For 9 crystals that contain nickel, the densities of states near the Fermi level were calculated with PBE in FLEUR. The results follow. The column of mean atomic mass derives from composition alone.

| crystal | structure | DOS within 0.2 eV of the Fermi level (states/eV per atom) | mean atomic mass (u) |
|---|---|---|---|
| ZrNi | Cmcm | 0.700 | 75.0 |
| Ni2AuSn | F-43m | 0.635 | 108.3 |
| LuNi2Si2 | I4/mmm | 0.607 | 69.7 |
| GaNi5Hg4 | P4/m | 0.606 | 116.6 |
| ZnAl3FeNi3 | P4mm | 0.578 | 47.3 |
| Ni2Cu3AgSn2 | Amm2 | 0.464 | 81.7 |
| NiPtSn2 | P-3m1 | 0.456 | 122.8 |
| NiPtSi2 | Pmn2_1 | 0.270 | 77.5 |
| Y2NiSiO6 | P4/mmm | 0.143 | 36.1 |

Of all entries, ZrNi has the highest density of states near the Fermi level, at 0.700 states/eV per atom. Y2NiSiO6 has the lowest, at 0.143 states/eV per atom. Sorting by density of states near the Fermi level gives no consistent order in mean atomic mass. For the 3 entries that contain silicon, the mean density of states near the Fermi level comes to 0.340 states/eV per atom. For the rest it is 0.573 states/eV per atom. Ni2Cu3AgSn2 and NiPtSn2 have nearly the same density of states near the Fermi level, 0.464 states/eV per atom and 0.456 states/eV per atom, but clearly different mean atomic masses, 81.7 u and 122.8 u.